Ionisation energy, electron affinity and minimum direct gap for a set of films with (100) faces that contain oxygen

Each row is one of 8 films with (100) faces that contain oxygen. The columns give the ionisation energy, electron affinity and minimum direct gap. These were calculated in VASP with MS2. Relaxation of the structures was done earlier, with PBE.

```
crystal      crystal structure    film  ionisation energy (eV)  electron affinity (eV)  minimum direct gap (eV)
YTaO4(100)               I-4m2   8.0 Å                   6.688                    2.97                     4.10
SiO2(100)               rutile   8.5 Å                   8.949                    3.90                     5.05
Al2O3(100)                C2/m  17.4 Å                   7.001                    2.37                     4.85
GeSnO4(100)            P-42_1m   9.3 Å                   8.250                    6.45                     1.80
ZrTiO4(100)              I-4m2   5.9 Å                   6.767                    3.88                     3.09
NaTaO3(100)               Cmcm  14.4 Å                   7.373                    3.52                     3.85
SnO2(100)               rutile  12.1 Å                   8.271                    6.63                     1.65
ZnSnO3(100)               C2/m  10.4 Å                   6.895                    5.15                     1.79
```

The largest value of the electron affinity is 6.63 eV, for SnO2(100). The smallest is 2.37 eV, for Al2O3(100). The minimum direct gap and the electron affinity tend to move in opposite directions. A larger minimum direct gap mostly goes with a smaller electron affinity. The tendency does not hold for SiO2(100) and YTaO4(100). The minimum direct gap of SiO2(100) is larger (5.05 eV, against 4.10 eV for YTaO4(100)). Its electron affinity is larger (3.90 eV, against 2.97 eV). The mean electron affinity is 6.08 eV for the crystals that contain tin. There are 3 of them. The mean for all other crystals is 3.33 eV.